# Crystals of space group P-4m2 that contain bismuth: lattice parameter a and maximum zone-centre phonon frequency without LO shift

Below are the lattice parameter a and maximum zone-centre phonon frequency without LO shift of 7 crystals of space group P-4m2 that contain bismuth. The values come from MACE-MPA-0 calculations done in MACE 0.3.16, not from measurement.

```
crystal	a (Å)	max. phonon at Γ, no LO shift (cm⁻¹)
NbBiO4	3.6419	588.96
BiSbO4	3.6968	521.77
AlGaBi2	4.5351	252.53
Zr2InBiTe2	4.1527	183.73
Ca2FeMoBi4	4.4577	159.14
Ba3Sr2Bi3	5.0509	105.74
Ba3La2Bi3	4.8441	98.40
```

As a rule, the lattice parameter a tends to be smaller where the maximum zone-centre phonon frequency without LO shift is higher. An example that does not fit is AlGaBi2, whose maximum zone-centre phonon frequency without LO shift (252.53 cm⁻¹) is higher than that of Zr2InBiTe2 (183.73 cm⁻¹), although its lattice parameter a (4.5351 Å) is larger than that of Zr2InBiTe2 (4.1527 Å).